The table lists electron mean free path at 300 K and density for 13 crystals of space group P-3m1. All values were calculated at the PBEsol level with the unnamed plane-wave code.

```
crystal   electron mean free path at 300 K (nm)  density (g/cm³)
WMo3N4                                      5.5           11.121
In3Au2                                      7.2           10.840
NiAuSn2                                    11.4           10.649
TaNb2C3                                     4.2           10.143
Zr2HfN3                                     6.1            9.559
AgPdSn2                                     9.8            8.931
HfTi2N3                                     4.6            8.723
AlCu2Ru                                     4.6            8.312
TiAl2Ru3                                    8.1            8.305
TiAg                                        2.2            7.740
TiNbN2                                      4.0            7.086
Ti4Al2CN                                    7.6            4.254
CaAl2Si2                                   15.0            2.422
```

The highest density in the table belongs to WMo3N4, at 11.121 g/cm³. The lowest belongs to CaAl2Si2, at 2.422 g/cm³. The table shows no clear link between electron mean free path at 300 K and density. 4 crystals in the table contain aluminium. Their mean density is 5.823 g/cm³, compared with 9.421 g/cm³ for the remaining ones.